### Calculated band gap, electron affinity and ionisation energy of films that contain beryllium

This table gives the band gap, electron affinity and ionisation energy for 9 films that contain beryllium. The values come from calculations with HSE06@PBE, done in GPAW 26.7.0. Before these calculations, the structures were relaxed with r2SCAN.

```
crystal           crystal structure    film  band gap (eV)  electron affinity (eV)  ionisation energy (eV)
BeF2(0001)                   P3_121   5.2 Å          9.540                   1.906                   11.45
BeO(001)                   P4_2/mnm   8.1 Å          7.073                   1.251                    8.32
Na2Be2O3(001)                P2_1/c   9.8 Å          4.628                   1.399                    6.03
Zn2BeSeS2(11-20)               P3m1   3.7 Å          4.300                   2.702                    7.00
BeS(110)                zinc blende  10.3 Å          3.947                   3.171                    7.12
MgBeHgS3(11-20)                P3m1   3.9 Å          3.492                   3.117                    6.61
ZnBeCdSe3(11-20)               P3m1   5.9 Å          2.907                   3.498                    6.41
Zn2BeTeS2(010)                 Imm2   7.8 Å          2.433                   2.938                    5.37
ZnBeHgTe3(010)                   Cm   6.4 Å          2.298                   3.357                    5.66
```

The band gap of BeF2(0001) is 9.540 eV, the largest in the table. The band gap of ZnBeHgTe3(010) is 2.298 eV, the smallest. The electron affinity and the band gap tend to move in opposite directions. Where the electron affinity is larger, the band gap is mostly smaller. BeS(110) and Zn2BeTeS2(010) go against this tendency. The electron affinity of BeS(110) is larger, 3.171 eV against 2.938 eV. Yet its band gap is larger, 3.947 eV against 2.433 eV. If only the 4 crystals that contain zinc are counted, the mean band gap is 2.984 eV. The other crystals give a mean of 5.736 eV.